## Table of band gaps for crystals that contain indium

For 9 crystals that contain indium, we report the band gaps as obtained from calculations with PBEsol+D3(BJ), run in GPAW. The calculations start from crystal structures that had previously been relaxed with PBE+D3(BJ). The mean atomic mass in the table is not a result of the calculations but follows directly from the chemical formula.

```json
[
  {"crystal": "In2PI", "structure": "P3m1", "mean atomic mass (u)": 96.9, "band gap (eV)": 0.00},
  {"crystal": "GaIn3TeSe3", "structure": "P3m1", "mean atomic mass (u)": 97.3, "band gap (eV)": 0.26},
  {"crystal": "InCuAsCl", "structure": "R3m", "mean atomic mass (u)": 72.2, "band gap (eV)": 0.00},
  {"crystal": "AlInP2", "structure": "P-3m1", "mean atomic mass (u)": 50.9, "band gap (eV)": 0.00},
  {"crystal": "Ga6In2Se5S3", "structure": "P3m1", "mean atomic mass (u)": 71.2, "band gap (eV)": 0.67},
  {"crystal": "InS", "structure": "P6_3/mmc", "mean atomic mass (u)": 73.4, "band gap (eV)": 0.69},
  {"crystal": "In2Se3", "structure": "Pnma", "mean atomic mass (u)": 93.3, "band gap (eV)": 0.71},
  {"crystal": "In2Te3", "structure": "R-3m", "mean atomic mass (u)": 122.5, "band gap (eV)": 0.00},
  {"crystal": "AlGa4In3S8", "structure": "P3m1", "mean atomic mass (u)": 56.7, "band gap (eV)": 1.14}
]
```

InCuAsCl and InS have nearly the same mean atomic mass, 72.2 u and 73.4 u, but clearly different band gaps, 0.00 eV and 0.69 eV. The band gaps do not follow the mean atomic masses in any clear way across this set. The mean band gap is 0.83 eV among the 3 crystals that contain sulfur and 0.16 eV among the rest. Calculated with PBEsol+D3(BJ), band gaps are usually somewhat smaller than their measured counterparts.